### Calculated maximum shift of a host atom and defect formation energy of point defects in crystals that contain nickel

Here we summarize PET-OMat-S calculations in UPET of the maximum shift of a host atom and defect formation energy for 10 point defects in crystals that contain nickel.

```
crystal     crystal structure                                       defect  max. shift of a host atom (Å)  defect formation energy (eV)
Ti5Ni4P4                 I4/m   Ti vacancy (4-fold site), cell of 25 atoms                          0.031                           2.7
In2Ni6BiSb               Pmm2   In vacancy (site 2 of 2), cell of 29 atoms                          0.720                           2.5
LuNi4Sn                 F-43m          Lu-on-Ni antisite, cell of 24 atoms                          0.126                           1.2
Zn3Ni2Si                Fd-3m                 Zn vacancy, cell of 23 atoms                          0.086                           1.1
In3Ni2                  P-3m1  In vacancy (11-fold site), cell of 29 atoms                          0.330                           1.1
FeNiSb2S2                  Pm                 Fe vacancy, cell of 23 atoms                          0.177                           0.9
AlTlNi6N2              P4/mmm  Ni vacancy (14-fold site), cell of 39 atoms                          0.050                           0.8
Hf2NiPtGe2              P-4m2          Ni-on-Pt antisite, cell of 24 atoms                          0.074                           0.8
NiRhAs                 P4/nmm          Rh-on-Ni antisite, cell of 24 atoms                          0.060                           0.2
NiPtSi2                Pmc2_1          Pt-on-Ni antisite, cell of 32 atoms                          0.124                          -0.3
```

In this table, the Ti vacancy in Ti5Ni4P4 has the highest defect formation energy, at 2.7 eV, and the Pt-on-Ni antisite in NiPtSi2 the lowest, at -0.3 eV. We see no clear trend linking the maximum shift of a host atom to the defect formation energy in this set.

These are neutral defects, and the energies assume that atoms are exchanged with the pure elements.